Results for films with (100) faces: mean nearest-neighbour distance, density of states near the Fermi level and work function

Using Quantum ESPRESSO 7.5 at the PBE level, we obtain the mean nearest-neighbour distance, density of states near the Fermi level and work function of 7 films with (100) faces, listed in the table.

```
crystal	crystal structure	film	mean nearest-neighbour distance (Å)	DOS within 0.2 eV of the Fermi level (states/eV per atom)	work function (eV)
Fe3Ni2(100)	C2/m	17.4 Å	2.408	1.030	4.6
CrCuF4(100)	Cmmm	6.8 Å	1.965	0.639	5.7
Ti3CN2(100)	P2_1/m	5.2 Å	1.933	0.571	3.8
Ti4O5(100)	I4/m	10.0 Å	2.000	0.377	2.5
ZrAl3(100)	I4/mmm	7.9 Å	2.781	0.682	4.2
LaRh2As2(100)	P4/nmm	4.3 Å	2.554	0.922	4.0
ZrTiN2(100)	C2/m	20.0 Å	2.148	0.399	2.5
```

The 3 crystals that contain titanium have a mean work function of 2.9 eV, and the others have one of 4.6 eV. Sorting by work function, we find that the density of states near the Fermi level mostly rises along with it. A comparison of CrCuF4(100) and LaRh2As2(100) runs against this tendency. CrCuF4(100) has the larger work function of the two (5.7 eV against 4.0 eV), while its density of states near the Fermi level (0.639 states/eV per atom) is lower than that of LaRh2As2(100) (0.922 states/eV per atom).